Fermi velocity and volume per atom of crystals of the Cu3Au type that contain palladium

Values of Fermi velocity and volume per atom were computed with rev-vdW-DF2 in CP2K 2026.2 for 7 crystals of the Cu3Au type that contain palladium. They are listed below.

| crystal | mean Fermi velocity (×10⁵ m/s) | volume per atom (Å³) |
|---|---|---|
| LaPd3 | 7.445 | 18.855 |
| Pd3Pb | 2.300 | 17.405 |
| LuPd3 | 3.988 | 16.655 |
| ZrPd3 | 2.564 | 16.071 |
| ScPd3 | 3.668 | 15.799 |
| TaPd3 | 2.050 | 15.402 |
| TiPd3 | 2.071 | 14.892 |

LaPd3 has the highest Fermi velocity (7.445 ×10⁵ m/s) and TaPd3 the lowest (2.050 ×10⁵ m/s). The Fermi velocity and the volume per atom tend to increase together: crystals with a higher Fermi velocity mostly have a larger volume per atom. This does not hold for ScPd3 and Pd3Pb: ScPd3 has the higher Fermi velocity of the two, 3.668 ×10⁵ m/s compared with 2.300 ×10⁵ m/s, while its volume per atom of 15.799 Å³ is smaller than the 17.405 Å³ of Pd3Pb.